Maximum zone-centre phonon frequency without LO shift, refractive index and minimum direct gap for crystals of two elements

This page gathers maximum zone-centre phonon frequency without LO shift, refractive index and minimum direct gap for 9 crystals of two elements. None of these numbers are measured. They come from PBEsol calculations run in Quantum ESPRESSO 7.5.

```
crystal,"max. phonon at Γ, no LO shift (cm⁻¹)",long-wavelength refractive index,minimum direct gap (eV)
CaF2 (Pmc2_1),406.54,1.516,6.7
MgCl2 (Pnnm),317.04,1.767,4.8
MgS (zinc blende),332.58,2.037,3.3
LiI (wurtzite),307.23,1.813,4.3
MgF2 (P3_121),620.20,1.235,6.6
RbI (CsCl type),62.44,1.836,3.7
InF3 (ReO3 type),532.00,1.464,4.4
ZrO2 (P4_2/nmc),640.60,2.362,4.1
YCl3 (P6_3/m),268.01,2.002,4.0
```

On the whole, a larger minimum direct gap goes with a lower refractive index in this table. Expect some exceptions. Not every pair follows this. For ZrO2 the minimum direct gap is 4.1 eV and the refractive index is 2.362. For RbI they are 3.7 eV and 1.836. So the larger minimum direct gap here comes with the higher refractive index. Averaged over the 3 crystals that contain fluorine, the minimum direct gap is 5.9 eV, compared with 4.0 eV for the rest. The minimum direct gap ranges from 3.3 eV for MgS up to 6.7 eV for CaF2.